The table lists the maximum atomic spin moment and volume per atom of 7 crystals of space group F-43m, calculated with PBEsol in VASP.

```
crystal    max. spin moment of an atom (μB)  volume per atom (Å³)
KVAgF6                                  1.0                  16.6
ErInNi4                                 2.6                  13.8
Fe2CoGe                                 2.6                  11.2
CsNaMnF6                                2.7                  16.9
FeCoRuSi                                2.8                  11.6
CaMgCr4O8                               2.8                  11.0
MnGa4FeO8                               4.4                  10.6
```

CsNaMnF6 shows the largest volume per atom in the table (16.9 Å³). The smallest volume per atom belongs to MnGa4FeO8 (10.6 Å³). Crystals with a larger volume per atom tend to have a smaller maximum atomic spin moment, though not without exception. The tendency does not hold for CsNaMnF6 and ErInNi4. Although CsNaMnF6 has a larger volume per atom (16.9 Å³ against 13.8 Å³), its maximum atomic spin moment is larger (2.7 μB against 2.6 μB). Crystals that contain iron, 3 in total, average 11.1 Å³ in volume per atom, compared with 14.6 Å³ for the remaining ones.